Maximum shift of a host atom and gap between filled and empty levels of tellurium vacancies

The values below are calculated, not measured. They give the maximum shift of a host atom and gap between filled and empty levels of 7 tellurium vacancies, from r2SCAN runs in the unnamed plane-wave code.

\begin{tabular}{lrrrr}
\hline
crystal & crystal structure & defect & max. shift of a host atom (Å) & gap between filled and empty levels (eV) \\
\hline
ZnCdTe2 & R3m & Te vacancy (next to 1 Cd and 3 Zn), cell of 27 atoms & 1.415 & 1.583 \\
Mg2TeS & P3m1 & Te vacancy, cell of 35 atoms & 0.879 & 1.837 \\
Mg2ZnCdTe4 & Cm & Te vacancy (next to 3 Mg and 1 Zn), cell of 31 atoms & 0.760 & 1.395 \\
SiTe2 & – & Te vacancy (site 2 of 2), sheet, cell of 23 atoms & 0.658 & 1.697 \\
Cu3TeS3Cl & R3m & Te vacancy, cell of 31 atoms & 0.524 & 0.000 \\
Pb4TeS3 & Amm2 & Te vacancy, cell of 31 atoms & 0.440 & 0.165 \\
Bi5SbTe9 & – & Te vacancy (site 5 of 9), sheet, cell of 29 atoms & 0.421 & 0.814 \\
\hline
\end{tabular}

As a rule, the maximum shift of a host atom is larger where the gap between filled and empty levels is larger. The rule does not always hold. Compare the Te vacancy in Bi5SbTe9 and the Te vacancy in Cu3TeS3Cl: gap between filled and empty levels 0.814 eV and 0.000 eV, maximum shift of a host atom 0.421 Å and 0.524 Å. Here the crystal with the larger gap between filled and empty levels has the smaller maximum shift of a host atom, against the trend. The maximum shift of a host atom is largest for the Te vacancy in ZnCdTe2 (1.415 Å) and smallest for the Te vacancy in Bi5SbTe9 (0.421 Å).